This table holds calculated maximum zone-centre phonon frequency without LO shift, minimum optical phonon frequency and Debye temperature of 6 crystals of two elements. Method: PW91, program: VASP 6.6.1.

| crystal | structure | max. phonon at Γ, no LO shift (cm⁻¹) | min. optical phonon at Γ (cm⁻¹) | elastic Debye temperature (K) |
|---|---|---|---|---|
| Bi5Sb3 | R3m | 126 | 28 | 142.70 |
| YCd3 | Fm-3m | 148 | 91 | 197.38 |
| Nb3W | P4/mmm | 234 | 106 | 244.91 |
| GaAs | wurtzite | 254 | 56 | 322.79 |
| SiGe | wurtzite | 397 | 70 | 440.77 |
| AlN | wurtzite | 710 | 239 | 928.72 |

Sorted by the maximum zone-centre phonon frequency without LO shift, the crystals stand in exactly the same order as sorted by the Debye temperature.